# Point defects in crystals that contain tin: maximum shift of a host atom and outward shift of the neighbours

For 10 point defects in crystals that contain tin, I computed the maximum shift of a host atom and outward shift of the neighbours with VASP at the r2SCAN level, and the results are collected in the following table.

| crystal | crystal structure | defect | max. shift of a host atom (Å) | mean outward shift of neighbours (Å) |
|---|---|---|---|---|
| Si2Sn | P3m1 | Sn vacancy (site 2 of 4), cell of 35 atoms | 0.8 | −0.7 |
| Al3Sn | I4/mmm | Sn vacancy, cell of 31 atoms | 1.2 | −0.2 |
| Si5Sn3 | Cmm2 | Si vacancy (site 3 of 3), cell of 31 atoms | 0.5 | −0.2 |
| Ba2ZrSnO6 | P4/mmm | O vacancy (next to 2 Sn), cell of 29 atoms | 0.3 | −0.2 |
| SnTe | rock salt | Sn-on-Te antisite, cell of 32 atoms | 0.1 | −0.1 |
| Hf2SiSnO8 | Cmm2 | O vacancy (site 4 of 4), cell of 23 atoms | 0.4 | −0.1 |
| HfSiSn2O8 | Immm | Hf-on-Sn antisite, cell of 24 atoms | 0.0 | 0.0 |
| Si4GeSnN8 | Pm | Ge-on-Si antisite (site 1 of 4), cell of 28 atoms | 0.1 | 0.1 |
| Ge2Sn4Te3Se3 | P3m1 | Sn vacancy (site 2 of 4), cell of 35 atoms | 0.3 | 0.1 |
| Ge5Sn | Cm | Sn-on-Ge antisite (site 10 of 10), cell of 36 atoms | 0.1 | 0.1 |

Where one crystal has a larger maximum shift of a host atom than another, its outward shift of the neighbours is in most cases smaller. Compared with the Sn-on-Te antisite in SnTe, the Sn vacancy in Ge2Sn4Te3Se3 has a larger maximum shift of a host atom, 0.3 Å against 0.1 Å. Its outward shift of the neighbours, however, is larger: 0.1 Å for the Sn vacancy in Ge2Sn4Te3Se3 and −0.1 Å for the Sn-on-Te antisite in SnTe. Among these crystals, the maximum shift of a host atom reaches its maximum of 1.2 Å for the Sn vacancy in Al3Sn and its minimum of 0.0 Å for the Hf-on-Sn antisite in HfSiSn2O8.